**Table of calculated formation energy, mean nearest-neighbour distance and density: crystals that contain boron**

The table collects the calculated formation energy, mean nearest-neighbour distance and density of 17 crystals that contain boron, obtained with SevenNet-l3i5 as implemented in SevenNet. The mean atomic mass is not a result of the calculations but follows directly from the chemical formula.

```
crystal,formation energy (eV/atom),mean nearest-neighbour distance (Å),density (g/cm³),mean atomic mass (u)
W2B (I4/mcm),-0.300,2.396,16.77,126
AlRe2B2 (Cmmm),-0.226,2.142,12.56,84
TlPd6BBi (P-6),-0.175,2.513,11.98,118
CeRh3B (Pm-3m),-0.772,2.298,9.99,92
NbReB4 (P-6m2),-0.333,1.950,9.39,54
ZrRh3B2 (P6/mmm),-0.603,2.315,9.07,70
TmNi2B2C (I4/mmm),-0.555,1.851,8.30,53
ZrCo3B2 (P6/mmm),-0.591,2.193,7.71,48
Fe3OsB8 (Amm2),-0.230,1.868,7.62,37
Fe2BSb (P2_1),0.091,2.130,7.26,61
Mn2GaB2 (Cmmm),-0.397,2.022,7.16,40
FeNiB2 (Pmc2_1),-0.311,1.954,6.97,34
B6Sb3As2P (P31m),0.187,2.083,5.53,51
AlGaInBN4 (Pm),-0.499,1.789,5.34,35
AlGaBN3 (P3m1),-0.729,1.743,4.40,25
Sr2MgB2O6 (C2/m),-2.812,1.673,4.08,29
AlBN2 (Cm),-1.062,1.596,2.98,16
```

Values of the density range from 2.98 g/cm³ for AlBN2 to 16.77 g/cm³ for W2B. Crystals with a higher density tend to have a higher mean atomic mass as well.

Counter to the trend, Fe3OsB8 shows a mean atomic mass of 37 u, which is lower than the 51 u found for B6Sb3As2P, even though Fe3OsB8 has the higher density (7.62 g/cm³ against 5.53 g/cm³). Despite heavier atoms, B6Sb3As2P is the less dense of the two. The reason is the volume per atom, which is 15.3 Å³ for B6Sb3As2P and only 8.1 Å³ for Fe3OsB8. For the remaining crystals the mean density is 8.88 g/cm³, whereas for the 3 crystals that contain nitrogen it is 4.24 g/cm³.